## Results for crystals of two elements: density and degree of spin polarisation near the Fermi level

I ran SCAN+rVV10 calculations in VASP 6.6.1 for 9 crystals of two elements, and the table gives the resulting density and degree of spin polarisation near the Fermi level.

| crystal | structure | density (g/cm³) | degree of spin polarisation (%) |
|---|---|---|---|
| MnPt3 | Cu3Au type | 18.5 | 31 |
| MnCu3 | Cu3Au type | 8.4 | 31 |
| FePt | P4/mmm | 15.5 | 51 |
| FeNi | P4/mmm | 8.7 | 54 |
| CoPt | P4/mmm | 16.4 | 57 |
| FeO | rock salt | 6.2 | 100 |
| MnO | wurtzite | 4.4 | 100 |
| VO2 | P4_2/mnm | 4.7 | 100 |
| MoO2 | P4_2/mnm | 6.2 | 100 |

MnPt3 had the highest density in the table (18.5 g/cm³), and MnO had the lowest density (4.4 g/cm³). The degree of spin polarisation near the Fermi level and the density tended to move in opposite directions: where the degree of spin polarisation near the Fermi level was higher, the density was mostly lower. One exception was CoPt: its degree of spin polarisation near the Fermi level was higher than that of MnCu3 (57 % against 31 %), yet its density was higher (16.4 g/cm³ against 8.4 g/cm³). Averaged over the 3 crystals that contain platinum, the density was 16.8 g/cm³. For the others the mean was 6.4 g/cm³.